Here we give the volume per atom, formation energy, net spin moment per atom and density for 9 crystals of four elements. These are calculated values, obtained with PBE in the unnamed code.

```
crystal      structure  volume per atom (Å³)  formation energy (eV/atom)  net moment per atom (μB)  density (g/cm³)
NaMnAsO4          Pnma                 13.20                     −1.5070                      0.71             3.90
Rb4CrPtF12        R-3m                 18.91                     −2.4601                      0.11             3.98
LaGdV2O8         I-4m2                 14.77                     −3.0301                      0.58             4.93
Na2CoRuO4         C2/m                 10.83                     −1.1472                      0.60             5.17
FeCuPt2F12         P-1                 13.81                     −1.5471                      0.31             5.54
SrCaRu2O6        I-42m                 12.04                     −1.7699                      0.38             5.87
TiCo6Si3Sn3       P3m1                 13.92                     −0.2077                      0.04             7.72
Mn2CoNi12Pt     I4/mmm                 11.52                     −0.0578                      1.02             9.62
TaCo3Ir3Mo          Pm                 13.47                     −0.3282                      0.10            15.88
```

Crystals with a higher density tend to have a higher formation energy as well, though not without exceptions. Compare LaGdV2O8 and NaMnAsO4. The density of LaGdV2O8 (4.93 g/cm³) is higher than that of NaMnAsO4 (3.90 g/cm³), but the formation energy of LaGdV2O8 (−3.0301 eV/atom) is lower than that of NaMnAsO4 (−1.5070 eV/atom). For the other crystals the mean density is 4.84 g/cm³, whereas the 4 crystals that contain cobalt average 9.60 g/cm³. At the two ends of the density range stand TaCo3Ir3Mo, at the top with 15.88 g/cm³, and NaMnAsO4, at the bottom with 3.90 g/cm³.